We report the densities of states near the Fermi level of 15 crystals that contain carbon, calculated at the PBEsol level with GPAW. The mean atomic mass comes from the formula alone and needs no calculation.

<table>
<tr><th>crystal</th><th>mean atomic mass (u)</th><th>DOS within 0.2 eV of the Fermi level (states/eV per atom)</th></tr>
<tr><td>Ge3C (Pmn2_1)</td><td>57.48</td><td>0.085</td></tr>
<tr><td>ZnNi2C (Heusler)</td><td>48.69</td><td>0.770</td></tr>
<tr><td>Ta2GeC (R-3m)</td><td>111.64</td><td>0.571</td></tr>
<tr><td>TaNb4C5 (C2/m)</td><td>61.26</td><td>0.347</td></tr>
<tr><td>FeSe3C (R-3c)</td><td>60.95</td><td>0.487</td></tr>
<tr><td>YHfC4 (Pmmm)</td><td>52.57</td><td>0.209</td></tr>
<tr><td>HfTa2NbC4 (I4/mmm)</td><td>85.17</td><td>0.285</td></tr>
<tr><td>Ca3VAs2C (P-6m2)</td><td>47.58</td><td>0.581</td></tr>
<tr><td>TiWC2 (R-3m)</td><td>63.93</td><td>0.313</td></tr>
<tr><td>Si6GeC3 (Cm)</td><td>27.72</td><td>0.127</td></tr>
<tr><td>Zr2HC (R-3m)</td><td>48.87</td><td>0.489</td></tr>
<tr><td>Fe3C2F (P-4m2)</td><td>35.09</td><td>0.607</td></tr>
<tr><td>Si3C (Imm2)</td><td>24.07</td><td>0.160</td></tr>
<tr><td>Ge5C3 (P3m1)</td><td>49.90</td><td>0.306</td></tr>
<tr><td>Si2C (I-4m2)</td><td>22.73</td><td>0.226</td></tr>
</table>

In this table, the density of states near the Fermi level and the mean atomic mass show no clear relation.